Each row is one of 11 crystals of space group R3m, with its calculated effective electron mass and minimum optical phonon frequency. The method was PBEsol, and the program was SIESTA.

```
crystal,electron mass (mₑ),min. optical phonon at Γ (cm⁻¹)
NbCu3Te3Se,0.936,57
GaBP2,0.311,121
ScZnAlO4,0.303,93
ScInO3,0.285,108
MgPbSeS,0.274,79
MgGeSeS,0.267,66
MgCdO2,0.176,84
MgZn4SeS4,0.161,38
MgCd3SeS3,0.151,48
CdZnS2,0.147,48
ZnCd3SeS3,0.119,42
```

Minimum optical phonon frequency and effective electron mass go together, as a rule. A higher minimum optical phonon frequency mostly comes with a larger effective electron mass. One exception is ScInO3. Its minimum optical phonon frequency is higher than that of NbCu3Te3Se, 108 cm⁻¹ against 57 cm⁻¹. Yet its effective electron mass is smaller, 0.285 mₑ against 0.936 mₑ. The largest effective electron mass belongs to NbCu3Te3Se (0.936 mₑ), and the smallest effective electron mass to ZnCd3SeS3 (0.119 mₑ).